The table below lists the Debye temperature and Grüneisen parameter of 15 crystals that contain hafnium, all calculated with PBEsol in VASP.

```
crystal	structure	elastic Debye temperature (K)	Grüneisen parameter at 300 K
Hf3NbB8	P6/mmm	747.16	1.5
Zr2HfN3	I4/mmm	604.89	1.7
ZrHf3C4	Pm-3m	577.63	1.6
Hf3TiN4	P4/mmm	564.94	1.8
HfCo2Si2	I4/mmm	502.04	1.7
HfSnO4	I4_1md	492.52	0.7
Hf2SiGeS2	P-4m2	433.03	1.6
HfSiC2	P3m1	414.34	0.7
HfSi	Cmcm	400.47	1.6
HfB	rock salt	393.70	1.3
HfPtSi	Pnma	371.51	2.0
HfOs	CsCl type	341.27	1.7
HfInCu2	Heusler	299.15	1.9
Hf3Be	P6_3/mmc	236.74	1.2
HfTeS	F-43m	185.11	0.9
```

Grüneisen parameter and Debye temperature do not appear to be connected in any clear way across these crystals.